The following values of band gap, mean nearest-neighbour distance and density were obtained from r2SCAN calculations in the unnamed code for 8 crystals that contain fluorine. The mean atomic mass follows from the chemical formula alone and is not a result of the calculations.

| crystal | structure | mean atomic mass (u) | band gap (eV) | mean nearest-neighbour distance (Å) | density (g/cm³) |
|---|---|---|---|---|---|
| Cd3Cl4F2 | I4/mmm | 57.4 | 3.22 | 2.3420 | 3.50 |
| NiAuF6 | P3 | 46.2 | 0.00 | 1.9447 | 6.12 |
| CsRbF2 | P4/mmm | 64.1 | 5.90 | 2.9206 | 4.26 |
| Li2NbF6 | P-31m | 24.5 | 0.00 | 1.9923 | 3.81 |
| NiAuF6 | P-3 | 46.2 | 0.00 | 1.9426 | 6.10 |
| BaNiF6 | R-3m | 38.8 | 2.20 | 1.9042 | 4.78 |
| HgPb2F6 | I4/mmm | 81.0 | 1.68 | 2.3249 | 8.37 |
| CaCdF4 | P4/mmm | 38.1 | 4.98 | 2.3433 | 4.78 |

Crystals with a larger mean nearest-neighbour distance tend to have a larger band gap as well. The tendency does not hold for every pair. For Li2NbF6, the mean nearest-neighbour distance is larger than for BaNiF6 (1.9923 Å and 1.9042 Å), but the band gap is smaller (0.00 eV and 2.20 eV).